### Table of basal-plane Drude plasma energy and longitudinal speed of sound for crystals of space group P4/mmm that contain iridium

The following table gathers 6 crystals of space group P4/mmm that contain iridium, together with their basal-plane Drude plasma energy and longitudinal speed of sound as calculated at the PBEsol level in Quantum ESPRESSO.

```
crystal  basal-plane Drude plasma energy (eV)  longitudinal speed of sound (km/s)
NbRhIr2                                  5.80                                5.98
Al2RhIr                                  4.62                                5.80
NbIr                                     8.01                                5.36
PdIr                                     7.78                                5.21
PtIr                                     8.48                                4.88
CuIr                                     8.06                                4.76
```

Crystals with a higher basal-plane Drude plasma energy tend to have a lower longitudinal speed of sound. You can see an exception in NbRhIr2 and Al2RhIr: NbRhIr2 has the higher basal-plane Drude plasma energy of the two, 5.80 eV compared with 4.62 eV, and still its longitudinal speed of sound (5.98 km/s) is higher than that of Al2RhIr (5.80 km/s). As for the longitudinal speed of sound, the two ends of the range are marked by NbRhIr2 with 5.98 km/s and by CuIr with 4.76 km/s.